Maximum gap near the Fermi level, distance to the site's neighbours and change in volume per atom calculated for point defects in crystals that contain germanium

r2SCAN calculations with VASP were performed for 20 point defects in crystals that contain germanium, and the resulting maximum gap near the Fermi level, distance to the site's neighbours and change in volume per atom are given in the table.

```
crystal    crystal structure                      defect  max. gap near the Fermi level (eV)  mean distance to neighbours (Å)  change in volume (%)
SiGe3O8                 Cmmm   N-doped, cell of 24 atoms                                1.80                           1.8843                 0.979
Si2GeSn                  R3m  As-doped, cell of 28 atoms                                0.47                           2.4364                -0.939
SiGe3                  P-6m2  Ga-doped, cell of 32 atoms                                0.30                           2.4198                 0.429
Si5Ge2                  R-3m                    8.33% Ga                                0.46                           2.3952                 0.017
Ga4GeO8                 C2/m                    12.5% Pb                                1.63                           2.2640                 6.294
TiGeO4                  Cmmm                       25% N                                1.19                           1.9854                 4.224
Si11Ge                  Pmm2  Mg-doped, cell of 24 atoms                                0.45                           2.7664                 2.138
Si3Ge3N8                  R3   O-doped, cell of 28 atoms                                3.23                           1.8825                 1.736
Ge3N4                   P31c   O-doped, cell of 28 atoms                                2.10                           1.9145                 1.847
CdGeP2                 I-42d  Te-doped, cell of 32 atoms                                1.01                           2.7525                 2.827
TiSi2GeO8               Immm   P-doped, cell of 36 atoms                                0.23                           2.1612                 5.282
Si5Ge                 Cmc2_1                       25% P                                0.20                           2.3330                -1.100
SiGe                   I-4m2  In-doped, cell of 30 atoms                                0.59                           2.5664                 1.997
GeO2                  rutile   N-doped, cell of 24 atoms                                1.70                           1.9208                 0.950
SiGeO4               P-42_1m  Ga-doped, cell of 24 atoms                                4.03                           1.9357                 1.110
Si4Ge                     Cm                      25% Ga                                0.42                           2.4071                 0.233
Sc2SiGeO7                 Cm                     7.14% N                                2.33                           1.7260                 1.159
Si7Ge                  P-43m  Ga-doped, cell of 32 atoms                                0.57                           2.3850                 0.070
SiGe2Sn                P-4m2                    12.5% Ga                                0.30                           2.4482                -1.455
GeSnO4               P-42_1m  Bi-doped, cell of 24 atoms                                0.72                           2.1667                 3.412
```

A larger distance to the site's neighbours is generally accompanied by a smaller maximum gap near the Fermi level, although the trend is not strict. An exception is provided by Te-doped CdGeP2 and P-doped TiSi2GeO8: Te-doped CdGeP2 has the larger distance to the site's neighbours (2.7525 Å against 2.1612 Å), yet its maximum gap near the Fermi level is larger (1.01 eV against 0.23 eV). The trend is also broken by In-doped SiGe and Si5Ge with 25% P, since the distance to the site's neighbours of In-doped SiGe (2.5664 Å) is larger than that of Si5Ge with 25% P (2.3330 Å), while the maximum gap near the Fermi level of In-doped SiGe (0.59 eV) is larger than that of Si5Ge with 25% P (0.20 eV).